Computed band gap, volume per atom and density of crystals that contain boron

This log entry collects the band gap, volume per atom and density of 8 crystals that contain boron, calculated at the MS-PBEl level in VASP.

| crystal | structure | band gap (eV) | volume per atom (Å³) | density (g/cm³) |
|---|---|---|---|---|
| CrB2 | P6/mmm | 0.00 | 7.88 | 5.17 |
| BaPt2B2 | I4/mmm | 0.00 | 17.63 | 10.35 |
| WB2 | P6/mmm | 0.00 | 8.78 | 12.96 |
| NbB | rock salt | 0.00 | 12.18 | 7.07 |
| GaB2Sb3 | Imm2 | 0.17 | 21.46 | 5.89 |
| GaB2As3 | Imm2 | 0.76 | 16.50 | 5.30 |
| BAs | wurtzite | 1.41 | 13.86 | 5.14 |
| AgGeBO4 | I-4 | 1.98 | 12.22 | 4.96 |

Sorting by band gap roughly reverses the order by density, with a larger band gap usually meaning a lower density. An exception is GaB2Sb3 against CrB2. Its band gap is larger (0.17 eV against 0.00 eV), yet its density is higher (5.89 g/cm³ against 5.17 g/cm³).